**Crystals with the zinc-blende structure: effective electron mass and band gap**

For 10 crystals with the zinc-blende structure, the effective electron mass and band gap were calculated with PBEsol. The calculations were run in FLEUR, and the results are collected in the table. The calculations were done on structures that had previously been relaxed with r2SCAN. Unlike the other columns, the mean atomic mass follows directly from the formula.

```
crystal  electron mass (mₑ)  band gap (eV)  mean atomic mass (u)
GaAs                  0.024           0.40                 72.32
CdTe                  0.049           0.55                120.00
SiSn                  0.129           0.44                 73.40
SiGe                  0.267           0.47                 50.36
SiC                   0.288           1.24                 20.05
BAs                   0.292           1.09                 42.87
AlAs                  0.309           1.34                 50.95
BeTe                  0.351           1.91                 68.31
BN                    0.381           4.28                 12.41
TiC                   0.513           0.39                 29.94
```

In general, the mean atomic mass is lower where the effective electron mass is larger. This does not hold for every pair. BeTe has a larger effective electron mass than SiC (0.351 mₑ against 0.288 mₑ), but a higher mean atomic mass (68.31 u against 20.05 u). The largest effective electron mass in the table is found for TiC (0.513 mₑ), the smallest for GaAs (0.024 mₑ).